Comparison of crystals of space group C2 by band gap and density

For 13 crystals of space group C2, the table gives the band gap and density. These are calculated values, obtained with PBE in VASP 6.6.1. The mean atomic mass in the table is taken from the formula, not from the calculations.

| crystal | mean atomic mass (u) | band gap (eV) | density (g/cm³) |
|---|---|---|---|
| Zn2GeP2Br2 | 61 | 0.6 | 3.9 |
| Ge2Se3S | 69 | 1.7 | 4.0 |
| Cs2BiSbO4 | 83 | 2.3 | 5.3 |
| ZnCdHg4Te6 | 145 | 0.7 | 7.3 |
| Nb4As3N | 76 | 0.0 | 7.8 |
| LiScBi2O7 | 53 | 0.8 | 6.3 |
| Ta3Nb3C4N2 | 75 | 0.0 | 10.3 |
| HfSi3O8 | 33 | 5.1 | 2.9 |
| MgHg3Ge2Se8 | 100 | 0.5 | 6.0 |
| Ag4AuBi | 140 | 0.0 | 11.6 |
| Si2SnS6 | 41 | 1.4 | 2.8 |
| Al8Cu3Pt | 50 | 0.0 | 5.4 |
| TaNbAg2O6 | 59 | 1.5 | 5.8 |

With a density of 5.3 g/cm³, Cs2BiSbO4 is close to Al8Cu3Pt at 5.4 g/cm³. Their band gaps are not close, though, at 2.3 eV and 0.0 eV. Looking down the table, you will see that a smaller band gap mostly comes with a higher density, although not in every case. There are exceptions, ZnCdHg4Te6 among them. Its density (7.3 g/cm³) is higher than that of Al8Cu3Pt (5.4 g/cm³), while its band gap (0.7 eV) is larger than that of Al8Cu3Pt (0.0 eV). A mean band gap of 2.4 eV is found for the 4 crystals that contain oxygen, against 0.5 eV for the remaining ones.